# A table of Debye temperature, minimum optical phonon frequency and volume per atom for crystals that contain silicon

What this table holds is the Debye temperature, minimum optical phonon frequency and volume per atom of 15 crystals that contain silicon. None of it is measured: every value comes from MACE-MPA-0 calculations run in MACE 0.3.16.

```
crystal,elastic Debye temperature (K),min. optical phonon at Γ (cm⁻¹),volume per atom (Å³)
Pt5IrSiGe2 (Pm),186,25.4,15.384
Si4Ge7Sn3 (R3m),279,29.5,24.764
NiPt5SiGe2 (Pm),205,41.3,14.931
Co5Si3Ge2 (P2/m),349,61.6,11.088
Zr2TiTa5Si4 (Cmm2),400,72.0,16.863
CaLa2SiO6 (R-3),421,89.8,12.581
Nb2NiRuSi2 (R-3m),323,90.7,15.967
ZrSi5Ge2C4 (R3),483,102.2,14.046
HfTiSiGe (P2_1/m),426,102.7,16.557
CoMoSi (P-62m),525,107.6,12.374
ZrTaSi4 (P2),536,110.3,15.284
Ni2MoSi3 (R3m),399,114.1,13.886
VW2Si5Ge (Cm),586,115.5,13.529
VW3Si4Ge4 (Imm2),519,121.4,14.208
Cr3MoSi4 (R3),600,136.2,13.216
```

Cr3MoSi4 comes out with the highest Debye temperature in the table, 600 K, while Pt5IrSiGe2 has the lowest, 186 K. Looking across the table, a higher minimum optical phonon frequency tends to come with a higher Debye temperature.

Compare Ni2MoSi3 with ZrSi5Ge2C4. The minimum optical phonon frequency is higher for Ni2MoSi3 (114.1 cm⁻¹ against 102.2 cm⁻¹), but the Debye temperature of Ni2MoSi3 is lower (399 K against 483 K). The minimum optical phonon frequency of Ni2MoSi3 is 114.1 cm⁻¹ and that of VW2Si5Ge is 115.5 cm⁻¹, about the same. Their Debye temperatures, though, come out quite different: 399 K and 586 K. Averaged over the 3 crystals that contain nickel, the Debye temperature is 309 K. For the remaining ones it is 442 K.